The table below lists the mean nearest-neighbour distance, density of states near the Fermi level and band gap of 11 sheets that contain selenium, calculated with rev-vdW-DF2 in Quantum ESPRESSO 7.5.

| crystal | form | mean nearest-neighbour distance (Å) | DOS within 0.2 eV of the Fermi level (states/eV per atom) | band gap (eV) |
|---|---|---|---|---|
| Pt3Te2Se4 | single layer | 2.59 | 0.271 | 0.0 |
| HgGeSe2 | turned 180°, Se over a hollow | 2.62 | 0.192 | 0.0 |
| HfSnTe2Se2 | single layer | 2.74 | 0.207 | 0.0 |
| HfTiTe2Se2 | 2 layers | 2.66 | 0.326 | 0.0 |
| TiSe2 | 2 layers | 2.55 | 0.264 | 0.0 |
| SnPbTeSe2 | 2 layers | 2.86 | 0.380 | 0.0 |
| SrSnTeSe2 | single layer | 2.91 | 1.047 | 0.0 |
| VSe2 | 2 layers | 2.47 | 0.800 | 0.0 |
| HfWSe4 | single layer | 2.58 | 0.560 | 0.0 |
| NbBSe | 2 layers | 2.30 | 0.249 | 0.0 |
| HfTeSe | single layer | 2.74 | 0.248 | 0.0 |

Of all the crystals in the table, SrSnTeSe2 has the largest mean nearest-neighbour distance (2.91 Å) and NbBSe has the smallest mean nearest-neighbour distance (2.30 Å). Across the table, the density of states near the Fermi level does not follow the mean nearest-neighbour distance in any obvious way.